**Calculated values: bulk modulus, estimated Vickers hardness and transverse speed of sound of crystals that contain gallium**

This table covers 12 crystals that contain gallium. For each it gives bulk modulus, estimated Vickers hardness and transverse speed of sound, as calculated with PBEsol using VASP 6.6.1.

```
crystal	structure	bulk modulus (GPa)	estimated Vickers hardness (GPa)	transverse speed of sound (km/s)
GaB2SbP2	P3m1	108	12	4.1
Ga4InP5	Cm	81	7	3.3
Ga2InP3	I-4m2	78	7	3.2
Ga2InAsP2	Imm2	73	6	2.9
Al3GaSb2As2	Amm2	61	5	2.8
Ga3SbAs2	Imm2	61	6	2.6
Ga3As2N	P3m1	83	6	2.6
AlGa2In2As5	R3m	63	5	2.5
Ga4In3As7	R3m	61	5	2.5
Ga5InSb6	P3m1	50	4	2.2
Ga5In3Sb8	I-4m2	47	4	2.1
GaIn2Sb3	Imm2	45	3	2.0
```

In general, the higher the bulk modulus, the higher the estimated Vickers hardness. Ga3As2N and Ga2InP3 go against this. The bulk modulus of Ga3As2N is higher, 83 GPa against 78 GPa. Yet its estimated Vickers hardness is lower, 6 GPa against 7 GPa. AlGa2In2As5 and Ga3SbAs2 likewise do not follow the tendency. With 63 GPa, the bulk modulus of AlGa2In2As5 is higher than the 61 GPa of Ga3SbAs2. Its estimated Vickers hardness of 5 GPa is nonetheless lower than 6 GPa. GaB2SbP2 has the highest bulk modulus in the table, 108 GPa. GaIn2Sb3 has the lowest bulk modulus, 45 GPa. Of these crystals, 4 contain phosphorus. Their mean bulk modulus is 85 GPa, against 59 GPa for the others.